The table below lists the lattice parameter a and lattice parameter b of 10 crystals of space group P2/m that contain iodine, as calculated with PBE+D3(BJ) in VASP 6.6.1.

```
crystal,a (Å),b (Å)
ScNbP2I2,6.18,3.66
NbGaP2I2,6.10,3.66
NbAlP2I2,6.08,3.71
NbAlAs2I2,6.17,3.76
NbBiP2I2,6.18,3.78
GaCuI4,6.60,3.99
InAgI4,6.71,4.24
LaYGeI2,7.48,4.32
CaCdI4,6.90,4.33
MgPb3I8,6.93,4.41
```

A general tendency may be observed here: the larger the lattice parameter b, the larger, as a rule, the lattice parameter a. The tendency does not hold in every case. Compare NbAlP2I2 and ScNbP2I2: the former has the larger lattice parameter b (3.71 Å against 3.66 Å), but its lattice parameter a is smaller (6.08 Å against 6.18 Å). The mean lattice parameter b is 3.71 Å among the 5 crystals that contain niobium and 4.26 Å among the rest.